### Surface energy and mean nearest-neighbour distance of films with (101) faces

For this report, 6 films with (101) faces were studied. Their surface energy and mean nearest-neighbour distance, as calculated with SevenNet-0 in SevenNet, are shown in the table.

| crystal | crystal structure | film | surface energy (J/m²) | mean nearest-neighbour distance (Å) |
|---|---|---|---|---|
| TlCu2Te2(101) | I4/mmm | 7.8 Å | 0.14 | 2.68 |
| SiGePb4(101) | P4/mmm | 16.6 Å | 0.25 | 3.05 |
| Al4CuRu(101) | P4/mmm | 6.7 Å | 1.07 | 2.47 |
| Zr2Fe(101) | I4/mcm | 6.3 Å | 1.64 | 2.63 |
| NiRu(101) | P4/mmm | 4.2 Å | 1.78 | 2.38 |
| Ti4AlRu5(101) | P4/mmm | 11.9 Å | 2.39 | 2.53 |

In most cases, a crystal with a larger mean nearest-neighbour distance has a lower surface energy. SiGePb4(101) and TlCu2Te2(101) go against this tendency. SiGePb4(101) has the larger mean nearest-neighbour distance of the two (3.05 Å against 2.68 Å), but its surface energy (0.25 J/m²) is higher than that of TlCu2Te2(101) (0.14 J/m²). Looking at the surface energy, the two ends of the range are Ti4AlRu5(101) with 2.39 J/m² and TlCu2Te2(101) with 0.14 J/m².